### Density of states near the Fermi level and formation energy across crystals of space group R3m

Here you will find 7 crystals of space group R3m, each with its density of states near the Fermi level and formation energy as calculated in VASP at the PBE+D3(BJ) level.

```
crystal     DOS within 0.2 eV of the Fermi level (states/eV per atom)  formation energy (eV/atom)
GaInSbAs                                                        0.111                      -0.065
SiSnSb2                                                         0.177                       0.268
In2Te2S                                                         0.300                      -0.327
In4Te3S3                                                        0.318                      -0.374
GaSbTe3                                                         0.328                      -0.145
Sc2HgTe2O2                                                      0.335                      -1.308
NbS2                                                            0.858                      -1.165
```

SiSnSb2 has the highest formation energy in the table, at 0.268 eV/atom, and Sc2HgTe2O2 the lowest, at -1.308 eV/atom. A higher density of states near the Fermi level tends to come with a lower formation energy in this table. It does not hold for SiSnSb2 and GaInSbAs. Here the crystal with the higher density of states near the Fermi level, SiSnSb2 (0.177 states/eV per atom against 0.111 states/eV per atom), is also the one whose formation energy is higher (0.268 eV/atom against -0.065 eV/atom). On average, the formation energy comes to 0.019 eV/atom for the 3 crystals that contain antimony and to -0.793 eV/atom for the remaining ones.